## Change in volume per atom, distance to the site's neighbours and maximum atomic spin moment of point defects in crystals that contain copper

This table holds 9 point defects in crystals that contain copper. Each row gives the change in volume per atom, distance to the site's neighbours and maximum atomic spin moment, calculated with r2SCAN in the unnamed code.

```
crystal     crystal structure                      defect  change in volume (%)  mean distance to neighbours (Å)  max. spin moment of an atom (μB)
CuPb2TeO6                I4/m   F-doped, cell of 50 atoms                  3.40                           2.2146                             0.653
SrCu2SiS4               I-42m  In-doped, cell of 32 atoms                  2.16                           2.4172                             0.066
Cu                        fcc                      3.7% V                  1.43                           2.5594                             2.125
Cu2AgPS4                I-42m  Mn-doped, cell of 32 atoms                  1.11                           2.3414                             3.759
Na2Cu2TeO6               C2/m   N-doped, cell of 44 atoms                  0.37                           1.9278                             0.651
GaCuW2O8                   P2                     6.25% N                  0.13                           1.9188                             0.462
BaCu2O2              I4_1/amd  Ni-doped, cell of 30 atoms                 −0.12                           1.8145                             0.888
Cu2ZnSnSe4              I-42m  Nb-doped, cell of 40 atoms                 −0.58                           2.4915                             0.737
InCuSe2                 I-42d                      10% Ti                 −0.74                           2.4946                             0.779
```

The change in volume per atom of F-doped CuPb2TeO6 is 3.40 %. This is the largest value here. The smallest value belongs to InCuSe2 with 10% Ti, at −0.74 %. We find no clear link between the change in volume per atom and the maximum atomic spin moment in these crystals.